### A table of mean nearest-neighbour distance and density for crystals of four elements

Using r2SCAN as implemented in VASP, we computed the mean nearest-neighbour distance and density of 10 crystals of four elements, and the table shows them side by side. Unlike the other columns, the mean atomic mass comes straight from the formula rather than from the calculations.

```
crystal      structure  mean atomic mass (u)  mean nearest-neighbour distance (Å)  density (g/cm³)
Cs2PbPBr          Cmmm                   117                               3.1170              4.4
MgSn2PbTe4        P2/m                   122                               3.1130              6.4
TiTaNbRu9         P4mm                   103                               2.7159             11.8
La2Zn6GeSn2       Amm2                    89                               2.6897              7.0
Al5InSbAs5          Pm                    62                               2.4905              4.2
In4As2PN           I-4                    82                               2.3587              5.7
Si5Ge4PbC2          Cm                    55                               2.1351              4.9
NaLaTi2O6        I-42m                    35                               2.0631              5.1
LuHf2TaO8          I-4                    70                               1.9957             10.3
LaCBrN2         P2_1/m                    52                               1.8863              5.1
```

- LaCBrN2 has the smallest mean nearest-neighbour distance in the set, 1.8863 Å, while that of Cs2PbPBr is the largest, at 3.1170 Å.
- As a rule, though not without exceptions, the mean atomic mass is higher where the mean nearest-neighbour distance is larger.
- Si5Ge4PbC2 and LuHf2TaO8 do not fit the pattern. The mean nearest-neighbour distance of Si5Ge4PbC2, 2.1351 Å, is larger than that of LuHf2TaO8, 1.9957 Å, but its mean atomic mass is lower: 55 u versus 70 u.

Calculations of this kind do not show whether all of these crystals can be made. Some of them exist only on paper.